Using UPET 0.3.1 at the PET-MAD-S 1.6 level, I obtained the transverse speed of sound, elastic constant C12 and longitudinal speed of sound for 8 crystals of three elements, as tabulated below. The mean atomic mass is taken from the formula of each crystal and does not come from the computations.

```
crystal                    transverse speed of sound (km/s)  C12 (GPa)  mean atomic mass (u)  longitudinal speed of sound (km/s)
AgAuSn (R3m)                                            1.2       60.4                   141                               2.872
AlGa4Bi5 (I-4)                                          1.8       25.5                   135                               3.238
CsZnF3 (cubic perovskite)                               2.5       60.4                    51                               4.663
Rb2MgF4 (I4/mmm)                                        2.5       29.4                    39                               4.464
NbVC (I-4m2)                                            3.5      148.1                    52                               6.636
Nb4CS3 (P3m1)                                           3.7      110.2                    60                               6.672
Zr3TaC4 (Pm-3m)                                         4.3       79.6                    63                               7.170
Zr5C2N3 (R-3m)                                          4.7      109.4                    52                               7.788
```

A higher longitudinal speed of sound mostly goes along with a higher elastic constant C12 in this set. Compare Zr3TaC4 and NbVC. The longitudinal speed of sound of Zr3TaC4 is higher (7.170 km/s against 6.636 km/s), but its elastic constant C12 is lower (79.6 GPa against 148.1 GPa), contrary to the tendency. The mean elastic constant C12 is 111.8 GPa for the 4 crystals that contain carbon and 43.9 GPa for those that do not.